Using PBEsol in VASP 6.6.1, we calculated the longitudinal speed of sound, mean nearest-neighbour distance, Debye temperature and bulk modulus of 10 crystals of space group Cm that contain arsenic, which the table below summarizes.

| crystal | longitudinal speed of sound (km/s) | mean nearest-neighbour distance (Å) | elastic Debye temperature (K) | bulk modulus (GPa) |
|---|---|---|---|---|
| B3SbAsP | 7.6 | 2.023 | 654.29 | 135 |
| Zn3Al3As2PS3 | 5.8 | 2.341 | 386.84 | 75 |
| AlGa2Cd3As3Se3 | 4.2 | 2.490 | 254.60 | 60 |
| Ba2Mg4Bi3As | 3.5 | 2.948 | 217.74 | 38 |
| Ba2Mg4Sb3As | 4.2 | 2.919 | 262.33 | 41 |
| GaBAsN | 6.9 | 1.806 | 583.14 | 144 |
| AlIn2BiAs2 | 3.8 | 2.578 | 217.92 | 51 |
| Nb2AsP3 | 7.0 | 2.492 | 545.94 | 158 |
| GaIn2SbAs2 | 4.0 | 2.559 | 241.58 | 54 |
| Al2InAsP2 | 5.8 | 2.407 | 378.37 | 75 |

The mean nearest-neighbour distance spans from 1.806 Å for GaBAsN to 2.948 Å for Ba2Mg4Bi3As. The mean nearest-neighbour distance mostly decreases as the Debye temperature increases. The trend does not hold for Ba2Mg4Sb3As and GaIn2SbAs2. Although the Debye temperature of Ba2Mg4Sb3As is higher (262.33 K compared with 241.58 K), its mean nearest-neighbour distance is larger, at 2.919 Å against 2.559 Å. The comparison of Nb2AsP3 with Al2InAsP2 gives another counterexample. Of the two, Nb2AsP3 has the higher Debye temperature, 545.94 K against 378.37 K. Its mean nearest-neighbour distance, however, is larger than that of Al2InAsP2, 2.492 Å against 2.407 Å.

These calculations do not establish that every listed crystal can be made. Some are known only on paper.